Change in volume per atom, substitution energy and gap between filled and empty levels in beryllium-doped crystals

For this comparison I took 8 beryllium-doped crystals and calculated their change in volume per atom, substitution energy and gap between filled and empty levels with PBEsol, using the unnamed plane-wave code.

```
crystal,crystal structure,defect,change in volume (%),substitution energy (eV),gap between filled and empty levels (eV)
ZnS,P6_3mc,"Be-doped, cell of 32 atoms",-1.77,-0.344,2.3
Mg2CdSeS2,Cmc2_1,"Be-doped, cell of 36 atoms",-2.46,1.084,2.3
MgGeP2,I-42d,"Be-doped, cell of 40 atoms",-2.20,0.651,1.3
MgSiP2,I-42d,"Be-doped, cell of 40 atoms",-1.98,0.799,1.2
PbSe,rock salt,"Be-doped, cell of 32 atoms",-0.44,0.557,0.3
GaN,wurtzite,"Be-doped, cell of 36 atoms",-1.86,1.040,0.0
LiZrAlPd,F-43m,"Be-doped, cell of 32 atoms",-0.31,0.699,0.0
InCuSe2,I-42d,"Be-doped, cell of 32 atoms",-0.33,-0.005,0.0
```

Crystals with a larger gap between filled and empty levels mostly turn out to have a smaller change in volume per atom. The tendency does not hold for Be-doped ZnS compared with Be-doped MgSiP2. Although the gap between filled and empty levels of Be-doped ZnS is larger (2.3 eV against 1.2 eV), its change in volume per atom, -1.77 %, is larger than the -1.98 % of Be-doped MgSiP2. The 3 crystals that contain magnesium have a mean gap between filled and empty levels of 1.6 eV, the others one of 0.5 eV.